### The gap between filled and empty levels and maximum atomic spin moment of fluorine interstitials in crystals that contain oxygen

We look at the gap between filled and empty levels and maximum atomic spin moment of 10 fluorine interstitials in crystals that contain oxygen. The numbers are calculated, not measured. The method is PBE, and the program is CP2K.

\begin{tabular}{lrrrr}
\hline
crystal & crystal structure & defect & gap between filled and empty levels (eV) & max. spin moment of an atom (μB) \\
\hline
Hf3GeO8 & P-43m & F interstitial, cell of 25 atoms & 0.00 & 0.1 \\
AlInO3 & R3c & F interstitial, cell of 41 atoms & 0.00 & 0.2 \\
Mg2TiGeO6 & R3 & F interstitial, cell of 41 atoms & 0.00 & 0.2 \\
TiSi2O6 & C222 & F interstitial, cell of 37 atoms & 0.08 & 0.3 \\
HfTiSi2O8 & Cmmm & F interstitial, cell of 25 atoms & 0.26 & 0.4 \\
HfO2 & P2\_1/c & F interstitial, cell of 25 atoms & 0.68 & 0.6 \\
AlFeBi2O6 & R3 & F interstitial, cell of 31 atoms & 0.73 & 4.1 \\
Ba2ZrSnO6 & P4/mmm & F interstitial, cell of 31 atoms & 1.22 & 0.6 \\
Zr3HfO8 & I-42m & F interstitial, cell of 25 atoms & 1.40 & 0.5 \\
SiO2 & P4\_2/mnm & F interstitial, cell of 25 atoms & 1.45 & 0.7 \\
\hline
\end{tabular}

The largest maximum atomic spin moment in the table is that of the F interstitial in AlFeBi2O6. The smallest is that of the F interstitial in Hf3GeO8. A larger gap between filled and empty levels usually means a larger maximum atomic spin moment in this table. The link is a tendency, not an exact one. One exception is the F interstitial in Zr3HfO8 against the F interstitial in AlFeBi2O6. The F interstitial in Zr3HfO8 has the larger gap between filled and empty levels (1.40 eV against 0.73 eV). Yet its maximum atomic spin moment is smaller: 0.5 μB against 4.1 μB.